## The elastic constant C33 and minimum optical phonon frequency of crystals of space group P3m1 that contain nitrogen from calculation

Calculations with UPET 0.3.1 at the PET-OMAD-S level supply the elastic constant C33 and minimum optical phonon frequency of the 9 crystals of space group P3m1 that contain nitrogen assembled in the table.

```
crystal	C33 (GPa)	min. optical phonon at Γ (cm⁻¹)
YAl3Ga2N6	311	22.1
Ga5BSb2N4	137	26.1
Al3In3PN5	226	32.5
HfW5CN5	387	32.9
YAl2Ga3N6	324	33.0
ScAlGa4N6	325	60.3
ScAl2Ga3N6	328	70.3
Ta2W3C2N3	756	78.5
ZrHfCN	604	113.3
```

The data suggest that the minimum optical phonon frequency is generally higher in crystals whose elastic constant C33 is higher. One departure from the trend concerns HfW5CN5 and ScAlGa4N6. Although the elastic constant C33 of HfW5CN5 is higher, at 387 GPa compared with 325 GPa, its minimum optical phonon frequency is lower, 32.9 cm⁻¹ against 60.3 cm⁻¹.